## Crystals of space group R3 that contain nickel: calculated density and mean nearest-neighbour distance

The following table reports calculated density and mean nearest-neighbour distance for 11 crystals of space group R3 that contain nickel, obtained with CHGNet 0.3.0 in the chgnet package.

```
crystal    density (g/cm³)  mean nearest-neighbour distance (Å)
KNiP3O9              2.615                                1.658
Ti2CoNiO6            4.912                                1.921
Ti2ZnNiO6            4.982                                1.921
Ti2FeNiO6            4.794                                1.926
Ti2CdNiO6            5.365                                1.947
Ti3NiO6              4.726                                1.976
HfTiNi2O6            6.673                                1.980
InNi2SbO6            6.510                                2.037
Hf2FeNiO6            7.996                                2.054
Al4Co3Ni             5.865                                2.423
Al4Ni3Pt             7.570                                2.454
```

The mean nearest-neighbour distance and the density are positively correlated: where the mean nearest-neighbour distance is larger, the density is usually higher too. This trend is not without exceptions. Ti3NiO6 has a larger mean nearest-neighbour distance than Ti2ZnNiO6 (1.976 Å against 1.921 Å), yet its density is lower (4.726 g/cm³ against 4.982 g/cm³).

The same kind of exception also holds for Al4Co3Ni and HfTiNi2O6, where the mean nearest-neighbour distance of Al4Co3Ni (2.423 Å) is larger than that of HfTiNi2O6 (1.980 Å), although the density of Al4Co3Ni (5.865 g/cm³) is lower than the 6.673 g/cm³ of HfTiNi2O6. Among the crystals considered, Hf2FeNiO6 has the highest density (7.996 g/cm³), whereas KNiP3O9 has the lowest density (2.615 g/cm³).